Table of volume per atom, bulk modulus and Debye temperature for crystals of the CsCl type

This table holds calculated volume per atom, bulk modulus and Debye temperature for 10 crystals of the CsCl type. The calculations used LDA and were run in Quantum ESPRESSO.

```
crystal  volume per atom (Å³)  bulk modulus (GPa)  elastic Debye temperature (K)
TiFe                   12.013                 227                          550.1
AlRh                   12.844                 227                          499.1
AlIr                   13.108                 261                          382.5
AlPd                   13.739                 184                          372.6
YZn                    20.897                  74                          290.2
KCl                    23.847                  30                          289.8
ScPt                   16.834                 162                          256.4
MgAu                   16.640                 103                          232.7
LaZn                   24.122                  59                          227.2
CsCl                   31.228                  25                          187.2
```

Where the bulk modulus is higher, the volume per atom is mostly smaller. The tendency does not hold for AlIr and TiFe. With 261 GPa against 227 GPa, AlIr has the higher bulk modulus, but its volume per atom, 13.108 Å³, is larger than that of TiFe, 12.013 Å³. I split the table into the 3 crystals that contain aluminium and the others. The mean bulk modulus is 224 GPa in the first group and 97 GPa in the second.

With LDA, volumes usually come out slightly smaller than measured ones, which makes the densities slightly too high.